Densities of states near the Fermi level for a set of crystals of three elements

We calculated densities of states near the Fermi level for 10 crystals of three elements. The method was PBEsol, and the program was FLEUR. These calculations start from structures already relaxed with r2SCAN. The mean atomic mass comes directly from the formula, not from the calculations.

| crystal | structure | DOS within 0.2 eV of the Fermi level (states/eV per atom) | mean atomic mass (u) |
|---|---|---|---|
| NbW2Mo | Pm | 0.427 | 139.13 |
| TiPtSi2 | Pmn2_1 | 0.415 | 74.78 |
| PtIrSi2 | Pmn2_1 | 0.132 | 110.87 |
| CuAg5Sn2 | Pmm2 | 0.289 | 105.04 |
| TaWMo | Amm2 | 0.470 | 153.58 |
| TaPdSi | P-62m | 0.794 | 105.15 |
| ZnAuH2 | P4/mmm | 0.138 | 66.09 |
| HfTiN2 | P4/mmm | 0.400 | 63.59 |
| Nb2AlN | P6_3/mmc | 0.278 | 56.70 |
| HgPb2Se3 | Immm | 0.166 | 141.98 |

The density of states near the Fermi level ranges from 0.132 states/eV per atom for PtIrSi2 to 0.794 states/eV per atom for TaPdSi. No clear pattern links the density of states near the Fermi level to the mean atomic mass in this set.